Below you'll find band gaps of 11 crystals of four elements, as calculated with PBEsol in VASP 6.6.1. Mean atomic masses are taken from the formulas rather than calculated. Whether every crystal here can be made is not something these calculations show. Some are known only on paper.

```
crystal      structure  band gap (eV)  mean atomic mass (u)
InMoSbO6      P2_12_12            2.4                 47.61
Sr8Zr7HfO24        P-1            4.3                 47.55
Ga2In2AsP3        Cmm2            0.6                 67.12
BH8C2N             P-1            5.2                  4.74
LaBiS2F         P4/nmm            0.0                 86.20
LaAl2Ru2Si      P4/mmm            0.0                 70.52
H6C2SO2           Cmcm            6.1                  8.56
Zn4Si4As7F          P1            0.0                 57.33
CsRb2MoF6        Fm-3m            0.9                 51.38
Ga2In2As3P        Cmm2            0.1                 78.10
Bi4I3BrO4         P4mm            1.6                113.38
```

In general, a higher mean atomic mass goes with a smaller band gap in this table. Against the tendency, Bi4I3BrO4 and Zn4Si4As7F stand the other way round in band gap: Bi4I3BrO4 has the higher mean atomic mass (113.38 u vs. 57.33 u), but a band gap of 1.6 eV, which is larger than 0.0 eV. Mean band gap: 3.6 eV for the 4 crystals that contain oxygen, 1.0 eV for all the others.